Computed mean nearest-neighbour distance, density of states near the Fermi level and formation energy of crystals of space group Amm2 that contain germanium

The values of mean nearest-neighbour distance, density of states near the Fermi level and formation energy below were calculated, not measured. They cover 14 crystals of space group Amm2 that contain germanium and were obtained with PBEsol in GPAW 26.7.0.

| crystal | mean nearest-neighbour distance (Å) | DOS within 0.2 eV of the Fermi level (states/eV per atom) | formation energy (eV/atom) |
|---|---|---|---|
| Ni2Ir4Ge3 | 2.482 | 0.75 | -0.120 |
| Ti2Pd3WGe3 | 2.527 | 0.74 | -0.494 |
| CoPt5Si2Ge | 2.380 | 0.52 | -0.517 |
| Hf2Si2Ge3C | 2.201 | 0.48 | 0.212 |
| Y2Re4SiGeC2 | 2.195 | 0.47 | -0.401 |
| Y2GaRe4GeC2 | 2.207 | 0.42 | -0.283 |
| ZrMoSi3Ge | 2.693 | 0.40 | -0.428 |
| Ba2SiGe | 2.966 | 0.35 | -0.551 |
| Ni2Pd4Ge3 | 2.466 | 0.33 | -0.431 |
| NiPtGe | 2.383 | 0.27 | -0.371 |
| PdPt5SiGe2 | 2.489 | 0.21 | -0.538 |
| GePbH8 | 1.100 | 0.15 | 0.209 |
| Si4Ge3C | 2.165 | 0.13 | 0.260 |
| Si4GeC3 | 1.958 | 0.11 | 0.204 |

- As a tendency, a larger mean nearest-neighbour distance goes with a lower formation energy.
- The tendency does not hold for Ni2Ir4Ge3 and CoPt5Si2Ge. Ni2Ir4Ge3 has a larger mean nearest-neighbour distance (2.482 Å vs. 2.380 Å). Its formation energy is nonetheless higher (-0.120 eV/atom vs. -0.517 eV/atom).
- The highest formation energy belongs to Si4Ge3C. The lowest belongs to Ba2SiGe.